# Calculated minimum direct gap and mean nearest-neighbour distance of crystals that contain oxygen

Listed below are 9 crystals that contain oxygen together with their minimum direct gap and mean nearest-neighbour distance, as calculated with r2SCAN+D4 in the unnamed code. The mean atomic mass column needs no calculation, since it is fixed by the formula of each crystal.

```
crystal            mean atomic mass (u)  minimum direct gap (eV)  mean nearest-neighbour distance (Å)
SiO2 (P4_2/mnm)                    20.0                    6.641                                 1.76
Li3Al2GaO6 (C2/m)                  20.0                    6.488                                 1.96
SiO2 (P4_12_12)                    20.0                    6.435                                 1.61
LaGaO3 (R-3c)                      51.3                    4.677                                 2.06
LaClO (P4/nmm)                     63.5                    4.546                                 2.64
LaGaO3 (Imma)                      51.3                    4.371                                 2.05
SrMg2O3 (Immm)                     30.7                    4.129                                 2.12
Ba2Cu2O3 (C2/m)                    64.2                    2.400                                 1.99
In2O3 (Ia-3)                       55.5                    1.696                                 2.14
```

The mean atomic mass and the minimum direct gap broadly run against each other: where the mean atomic mass is higher, the minimum direct gap is usually smaller. The tendency breaks down for LaClO and SrMg2O3: LaClO has the higher mean atomic mass of the two (63.5 u against 30.7 u), yet its minimum direct gap (4.546 eV) is larger than that of SrMg2O3 (4.129 eV).